**A table of maximum zone-centre phonon frequency without LO shift, Poisson's ratio and Young's modulus for crystals that contain silicon**

Here we look at 10 crystals that contain silicon. For each of them the table gives the maximum zone-centre phonon frequency without LO shift, Poisson's ratio and Young's modulus, calculated with PET-MAD-S 1.6 in UPET.

| crystal | structure | max. phonon at Γ, no LO shift (cm⁻¹) | Poisson's ratio | Young's modulus (GPa) |
|---|---|---|---|---|
| TaSi4C5 | R3m | 869.32 | 0.2196 | 346.59 |
| Zr5SiN6 | C2/m | 595.26 | 0.2435 | 330.41 |
| NbSi2C3 | P3m1 | 856.22 | 0.2671 | 285.50 |
| Zr3Ta5Si8 | Pm | 470.32 | 0.2486 | 266.96 |
| Ta2NbSiC4 | P3m1 | 788.65 | 0.3175 | 231.91 |
| Ti4PdPt3Si4 | P-43m | 374.66 | 0.3201 | 189.19 |
| RuSi | P2_13 | 402.93 | 0.3116 | 183.30 |
| Hf4Si3Ge | P2/m | 360.11 | 0.3352 | 116.33 |
| Si4Ge5Sn | I-4 | 397.48 | 0.2529 | 106.82 |
| SiGeSn2 | C222 | 233.39 | 0.3892 | 42.82 |

If we compare the Young's modulus with the maximum zone-centre phonon frequency without LO shift, we see a general tendency for a higher Young's modulus to come with a higher maximum zone-centre phonon frequency without LO shift. Zr5SiN6 and NbSi2C3 are one example that goes against this tendency. Zr5SiN6 has the higher Young's modulus (330.41 GPa against 285.50 GPa), but its maximum zone-centre phonon frequency without LO shift is lower: 595.26 cm⁻¹ against 856.22 cm⁻¹. The 3 crystals that contain germanium have a mean Young's modulus of 88.66 GPa, while the others average 261.98 GPa.